Calculations with PET-OMat-S+D3(BJ) in UPET 0.3.1 gave the mean nearest-neighbour distance, layer spacing and energy above the bulk of 9 sheets that contain silicon. These values are collected in the table.

```
crystal        form  mean nearest-neighbour distance (Å)  layer spacing (Å)  energy above the bulk (J/m²)
CrSiTe3    2 layers                                 2.52             6.7011                         0.454
SiPbAs2    2 layers                                 2.46             8.7047                         0.249
SiSnSe2S2  2 layers                                 2.44             6.0325                         0.329
SiGe5P6    2 layers                                 2.33             6.2491                         0.422
Si2AsP     2 layers                                 2.30             6.7626                         0.311
SiGeP2     2 layers                                 2.30             6.5588                         0.348
SiP2       2 layers                                 2.25             7.0139                         0.395
SiS2       4 layers                                 2.15             5.4485                         0.322
SiPbN2     2 layers                                 1.89             7.1462                         0.476
```

The table shows no clear relation between the energy above the bulk and the mean nearest-neighbour distance. For SiPbN2, the energy above the bulk is 0.476 J/m². No other crystal here reaches that. At the other end stands SiPbAs2, with 0.249 J/m².